**Crystals of two elements: Poisson's ratio and minimum optical phonon frequency**

The table lists the Poisson's ratio and minimum optical phonon frequency of 9 crystals of two elements. All values were calculated with PBEsol in the unnamed plane-wave code.

| crystal | structure | Poisson's ratio | min. optical phonon at Γ (cm⁻¹) |
|---|---|---|---|
| V7Rh | Im-3m | 0.40 | 160 |
| Cu2Si | P-62m | 0.39 | 88 |
| Ti5Ni3 | P4/mmm | 0.36 | 81 |
| Zn3Pt | P-6m2 | 0.34 | 67 |
| InMo3 | P4/mmm | 0.32 | 122 |
| Al2Co | CdI2 type | 0.28 | 174 |
| NbAs | I4_1md | 0.28 | 150 |
| ZrSn2 | Cmcm | 0.26 | 73 |
| GeO2 | P3_221 | 0.23 | 114 |

At the two ends of the range of Poisson's ratio stood V7Rh with 0.40 and GeO2 with 0.23. The minimum optical phonon frequency and the Poisson's ratio showed no clear relation in this table.